### Calculated maximum gap near the Fermi level, change in volume per atom and substitution energy of point defects in crystals that contain magnesium

This memo covers 13 point defects in crystals that contain magnesium. Their maximum gap near the Fermi level, change in volume per atom and substitution energy were calculated with VASP using PBEsol, and the results are tabulated below.

```
crystal   crystal structure                                                                defect  max. gap near the Fermi level (eV)  change in volume (%)  substitution energy (eV)
MgAlGaO4               Imma                                            Zn-doped, cell of 28 atoms                               3.662                -0.097                       2.5
MgZnSe2                P3m1  Br-doped, −0.8% biaxial strain in the (0001) plane, cell of 36 atoms                               1.556                 0.698                       1.2
MgZn2O3                  R3                                            Al-doped, cell of 24 atoms                               1.325                 0.050                      -2.5
Lu2MgS4              spinel                                            Cd-doped, cell of 28 atoms                               1.610                 0.666                       1.6
MgHgS2                  R3m  Tl-doped, +1.5% biaxial strain in the (0001) plane, cell of 28 atoms                               0.599                 0.976                       0.5
MgZnTe2               P-4m2                                            As-doped, cell of 32 atoms                               1.438                -1.500                       1.6
MgTiO3                  R3c                                            Sb-doped, cell of 40 atoms                               2.777                 1.763                       6.0
MgO               rock salt                                            Cu-doped, cell of 32 atoms                               2.958                 0.028                       5.1
MgTe               wurtzite                                            Hg-doped, cell of 36 atoms                               1.905                 0.203                       1.5
MgZnO2                 P3m1                                            Li-doped, cell of 32 atoms                               1.944                -0.924                       0.7
MgSiN2               Pna2_1                                             C-doped, cell of 32 atoms                               3.052                 1.285                       4.4
MgCdSeS                Pmm2                                            Sb-doped, cell of 24 atoms                               0.670                 2.368                       3.3
Mg3Zn5O8                 Pm                                             N-doped, cell of 32 atoms                               1.132                -0.085                       4.5
```

Sb-doped MgCdSeS shows the largest change in volume per atom in the table, at 2.368 %, whilst As-doped MgZnTe2 shows the smallest, at -1.500 %. For this set of crystals, knowing the substitution energy gives little guide to the change in volume per atom.

Energies are for neutral defects, referenced to the pure elements as the source and sink of atoms.